The table lists electron affinity, ionisation energy and minimum direct gap for 7 films with (11-20) faces, all calculated with PBEsol in CP2K 2026.2. The crystal structures were relaxed beforehand with another method, PBE.

```
crystal,crystal structure,film,electron affinity (eV),ionisation energy (eV),minimum direct gap (eV)
LaLuO3(11-20),P3m1,5.6 Å,1.382,4.003,3.0
ScAlGaN3(11-20),P3m1,7.6 Å,3.360,4.202,0.8
CdHgTeS(11-20),P3m1,6.7 Å,4.104,5.415,1.3
AlCuTe2(11-20),R-3m,4.0 Å,3.340,5.220,1.9
Al2TeC(11-20),R3m,5.5 Å,4.210,4.361,0.2
AlAgO2(11-20),R-3m,4.4 Å,4.060,5.467,1.4
ZnGeN2(11-20),P3m1,6.4 Å,5.041,5.439,0.4
```

LaLuO3(11-20) shows the largest minimum direct gap here (3.0 eV), Al2TeC(11-20) the smallest (0.2 eV). A tendency is clear: where the electron affinity is larger, the minimum direct gap is mostly smaller. CdHgTeS(11-20) runs against this: its electron affinity is larger than that of ScAlGaN3(11-20) (4.104 eV against 3.360 eV), yet its minimum direct gap, 1.3 eV, is larger than the 0.8 eV of ScAlGaN3(11-20).